### Bulk modulus, Young's modulus and maximum zone-centre phonon frequency without LO shift of crystals of three elements

The table below lists the bulk modulus, Young's modulus and maximum zone-centre phonon frequency without LO shift of 17 crystals of three elements, all calculated with SevenNet-0 in SevenNet.

| crystal | structure | bulk modulus (GPa) | Young's modulus (GPa) | max. phonon at Γ, no LO shift (cm⁻¹) |
|---|---|---|---|---|
| Cd3PbTe4 | R3m | 32 | 21 | 141.98 |
| Mg6CdSn | P4/mmm | 39 | 19 | 203.51 |
| La2CdS4 | spinel | 48 | 48 | 285.48 |
| LaMnAs | P4/nmm | 50 | 51 | 201.04 |
| MnAl2Ru | P4/mmm | 105 | 145 | 267.02 |
| Zr6CuAu2 | C2/m | 112 | 55 | 193.06 |
| Co2NiGe6 | P-3m1 | 112 | 48 | 233.00 |
| TaCd2N3 | C2/m | 112 | 67 | 574.43 |
| LaGdO3 | P3m1 | 117 | 80 | 447.36 |
| MgCoO2 | P3m1 | 118 | 84 | 490.97 |
| Ta2NbAl9 | C2/m | 128 | 74 | 331.88 |
| VNi4Si10 | R-3m | 140 | 69 | 345.69 |
| VFeNi6 | Cmmm | 164 | 158 | 282.29 |
| TaNb3O8 | P2/m | 198 | 181 | 599.71 |
| Re2SiGe | P2_1 | 205 | 88 | 377.38 |
| HfNbN2 | P-3m1 | 298 | 277 | 589.78 |
| HfTa3C4 | Pm-3m | 318 | 360 | 590.54 |

The maximum zone-centre phonon frequency without LO shift is highest for TaNb3O8 and lowest for Cd3PbTe4, with values of 599.71 cm⁻¹ and 141.98 cm⁻¹ respectively. In general, the maximum zone-centre phonon frequency without LO shift rises with the bulk modulus, though not in every case.

A case that does not fit is the comparison of VFeNi6 (bulk modulus 164 GPa, maximum zone-centre phonon frequency without LO shift 282.29 cm⁻¹) with TaCd2N3 (bulk modulus 112 GPa, maximum zone-centre phonon frequency without LO shift 574.43 cm⁻¹), where the higher bulk modulus is accompanied by a lower maximum zone-centre phonon frequency without LO shift. Of the crystals in the table, 4 contain tantalum. Their mean maximum zone-centre phonon frequency without LO shift is 524.14 cm⁻¹, while that of the rest is 312.20 cm⁻¹.